This table collects the calculated minimum optical phonon frequency and elastic constant C12 of 15 crystals that contain lead. All values come from MACE-MPA-0 calculations carried out in MACE 0.3.16.

| crystal | min. optical phonon at Γ (cm⁻¹) | C12 (GPa) |
|---|---|---|
| CaPbC2O6 (R-3) | 45.2 | 60 |
| Ta2AlRuPb4O12 (I4/mmm) | −91.5 | 137 |
| Ba4PbO5 (I4/m) | −223.1 | 46 |
| BePbS2 (R3m) | 50.7 | 32 |
| NiAuPb4 (I422) | 11.7 | 51 |
| Mo5Ge6Pb (P3m1) | 14.7 | 57 |
| HfPbO3 (cubic perovskite) | −105.4 | 99 |
| Mg2Pb3As3 (P4mm) | 23.1 | 37 |
| ZnPdRuPb (P4mm) | 64.3 | 98 |
| HgPbSe2 (R-3m) | 30.8 | 52 |
| MoPb2 (P6_222) | 41.0 | 37 |
| ZnPbSeS (P3m1) | 26.4 | 25 |
| Zr7Pb2O16 (R-3) | 38.6 | 143 |
| LiGaPb2O6 (P-31m) | 38.8 | 114 |
| NiPb3P4 (I-42m) | 41.5 | 50 |

The highest minimum optical phonon frequency in the table belongs to ZnPdRuPb, at 64.3 cm⁻¹, and the lowest to Ba4PbO5, at −223.1 cm⁻¹. In this table the elastic constant C12 and the minimum optical phonon frequency show no clear relation. The elastic constant C12 of HfPbO3, 99 GPa, is close to that of ZnPdRuPb, 98 GPa. Their minimum optical phonon frequencies, however, are −105.4 cm⁻¹ and 64.3 cm⁻¹. Of the crystals listed, 6 contain oxygen. Their mean minimum optical phonon frequency is −49.6 cm⁻¹, compared with 33.8 cm⁻¹ for the others. Imaginary phonon frequencies are recorded in the table as negative numbers. Any such value means that the structure is not stable in this form.